Calculated elastic constant C44, Young's modulus, elastic constant C11 and maximum zone-centre phonon frequency without LO shift of crystals that contain nitrogen

This table holds calculated elastic constant C44, Young's modulus, elastic constant C11 and maximum zone-centre phonon frequency without LO shift of 11 crystals that contain nitrogen. Method: MACE-MPA-0, program: MACE.

\begin{tabular}{lrrrr}
\hline
crystal & C44 (GPa) & Young's modulus (GPa) & C11 (GPa) & max. phonon at Γ, no LO shift (cm⁻¹) \\
\hline
W4MoN5 (P-6m2) & 189.72 & 551.65 & 759.9 & 581.6 \\
Zr2HfCN2 (P-3m1) & 175.54 & 397.94 & 473.3 & 519.2 \\
HfNb2CN2 (P3m1) & 171.21 & 331.73 & 465.2 & 568.8 \\
HfTaNb2N4 (R-3m) & 144.62 & 219.65 & 438.1 & 503.8 \\
YMgNO (P4/mmm) & 115.80 & 275.53 & 284.8 & 509.9 \\
YGaIn2N4 (I4/mmm) & 105.61 & 216.64 & 226.3 & 523.2 \\
TaV6N7 (R-3) & 75.39 & 186.38 & 314.5 & 546.9 \\
Al3GaInN5 (R3m) & 74.85 & 232.92 & 320.6 & 812.5 \\
HfNbN2 (P4/mmm) & 54.56 & 254.46 & 416.9 & 449.1 \\
Al6AsP2N3 (P3m1) & 44.50 & 116.66 & 156.8 & 703.2 \\
Ga2InAsN2 (P3m1) & 35.95 & 99.01 & 139.9 & 542.8 \\
\hline
\end{tabular}

Between the Young's modulus and the maximum zone-centre phonon frequency without LO shift of these crystals no clear connection appears. Among the 4 crystals that contain hafnium, the mean maximum zone-centre phonon frequency without LO shift is 510.2 cm⁻¹. Among the others it is 602.9 cm⁻¹.